**Calculated net spin moments per atom of crystals that contain manganese**

The net spin moments per atom were calculated for 10 crystals that contain manganese. The method is PBEsol. The program is SIESTA. The mean atomic mass is not a calculated result. It follows from the formula.

```
crystal             mean atomic mass (u)  net moment per atom (μB)
LiMnO2 (Fddd)                         23                      0.00
Mn2ZnAu (P4/mmm)                      93                      0.00
MnCoSb4 (P2/m)                       100                      0.31
MnCoS2 (P-3m1)                        44                      0.57
MnGaNi2 (Heusler)                     61                      1.02
Mn3Hg2O5 (I4/mmm)                     65                      1.09
MnAuP (P-62m)                         94                      1.28
Mn3Zn4Fe (P4/mmm)                     60                      1.34
Mn2FeNi4Pd (P-4m2)                    63                      1.50
Mn5Ni4Pt (P4/mmm)                     70                      2.16
```

Split the table into the 3 crystals that contain nickel and the rest. The mean net spin moment per atom is 1.56 μB for the first group and 0.66 μB for the second. Knowing the net spin moment per atom does not help to predict the mean atomic mass in this set.